**Reading a table of crystals that contain selenium: effective hole mass, minimum direct gap and effective electron mass**

Consider the following 9 crystals that contain selenium. Their effective hole mass, minimum direct gap and effective electron mass were calculated using SIESTA 5.4.2 at the PBEsol+D3(BJ) level, and the results are given in the table. The crystal structures had been relaxed beforehand with r2SCAN+D3(BJ). The mean atomic mass column is obtained from the formula alone, not from the computed results.

```
crystal	structure	hole mass (mₑ)	minimum direct gap (eV)	electron mass (mₑ)	mean atomic mass (u)
Hg3AsSe3SI	P6_3mc	1.28	1.461	0.21	119
In4Se3S	Pm	0.15	0.440	0.09	91
GaInSe2	P-6m2	0.19	0.540	0.09	86
GaIn3Se2S2	R3m	0.26	0.506	0.13	80
Ga4TeSe2S	P3m1	0.26	0.470	0.13	75
Ga7InSe7S	P3m1	0.27	0.872	0.12	74
Ga4SeS3	Cm	0.37	1.371	0.17	57
Al4TeSe2S	P3m1	0.31	1.354	0.47	53
AlSe	C2/m	0.44	2.105	0.43	53
```

Crystals with a larger effective electron mass tend, on the whole, to have a larger effective hole mass as well. Compare Al4TeSe2S with Hg3AsSe3SI: Al4TeSe2S has the larger effective electron mass, 0.47 mₑ as against 0.21 mₑ, and yet its effective hole mass (0.31 mₑ) is smaller than that of Hg3AsSe3SI (1.28 mₑ). The 4 crystals that contain indium have a mean effective electron mass of 0.11 mₑ, while the others average 0.28 mₑ.